Comparison of volume per atom, band gap and formation energy across crystals of space group Cmc2_1

For 9 crystals of space group Cmc2_1, we calculated the volume per atom, band gap and formation energy with r2SCAN in VASP, and the results are collected below. The mean atomic mass was worked out from the formula of each crystal, not from the calculations.

| crystal | mean atomic mass (u) | volume per atom (Å³) | band gap (eV) | formation energy (eV/atom) |
|---|---|---|---|---|
| Cd2HgTe3 | 134.7 | 35.39 | 0.625 | -0.433 |
| BaSrHgP2 | 97.5 | 28.61 | 0.688 | -1.016 |
| Mg2ZnSe2S | 50.7 | 23.78 | 3.142 | -1.306 |
| ZrTa3Si4 | 93.3 | 15.72 | 0.000 | -0.541 |
| Hf3CoNiSi3 | 92.2 | 14.95 | 0.000 | -0.866 |
| ZrW3Si4 | 94.4 | 14.93 | 0.000 | -0.132 |
| Zn3SO2 | 43.4 | 14.02 | 1.843 | -1.392 |
| LaY2AlO6 | 44.0 | 13.83 | 5.023 | -3.761 |
| B3SbP2 | 36.0 | 13.62 | 0.649 | -0.104 |

The 3 crystals that contain silicon have a mean band gap of 0.000 eV, compared with 1.995 eV for the rest. On the whole, crystals with a larger band gap have a lower formation energy, though the trend is not strict. This does not hold for B3SbP2 and ZrTa3Si4. The band gap of B3SbP2 is larger (0.649 eV against 0.000 eV), but its formation energy of -0.104 eV/atom is higher than the -0.541 eV/atom of ZrTa3Si4.